## Point defects in crystals that contain oxygen: gap between filled and empty levels and outward shift of the neighbours

The table below lists gap between filled and empty levels and outward shift of the neighbours for 8 point defects in crystals that contain oxygen. All values were calculated with LDA in CP2K 2026.2.

| crystal | crystal structure | defect | gap between filled and empty levels (eV) | mean outward shift of neighbours (Å) |
|---|---|---|---|---|
| TiSi2O6 | C222 | O vacancy (next to 2 Si), cell of 35 atoms | 3.75 | −0.329 |
| SiO2 | P4_2/mnm | O vacancy, cell of 23 atoms | 3.73 | −0.055 |
| GeO2 | P4_2/mnm | O vacancy, cell of 23 atoms | 1.56 | −0.053 |
| ZrSn3O8 | Immm | O vacancy (site 3 of 3), cell of 23 atoms | 1.23 | −0.040 |
| AlInCu2O4 | P-3m1 | Al-on-In antisite, cell of 32 atoms | 0.86 | −0.202 |
| Mg4ZnCdO6 | P2/m | O vacancy (site 3 of 4), cell of 23 atoms | 0.46 | 0.024 |
| ZrTiO4 | Pmc2_1 | O vacancy (next to 1 Ti and 2 Zr), cell of 23 atoms | 0.46 | −0.046 |
| CaCdO2 | P4/mmm | Cd-on-Ca antisite, cell of 32 atoms | 0.28 | 0.006 |

Crystals with a larger gap between filled and empty levels mostly have a smaller outward shift of the neighbours. It is a tendency, not a strict rule. Compare the O vacancy in GeO2 with the Al-on-In antisite in AlInCu2O4. The O vacancy in GeO2 has the larger gap between filled and empty levels of the two, 1.56 eV against 0.86 eV. Its outward shift of the neighbours is still larger, −0.053 Å against −0.202 Å. The outward shift of the neighbours ranges from −0.329 Å for the O vacancy in TiSi2O6 to 0.024 Å for the O vacancy in Mg4ZnCdO6. The O vacancy in TiSi2O6 has a gap between filled and empty levels of 3.75 eV and the O vacancy in SiO2 one of 3.73 eV, nearly the same. The outward shift of the neighbours is −0.329 Å for the O vacancy in TiSi2O6 but −0.055 Å for the O vacancy in SiO2.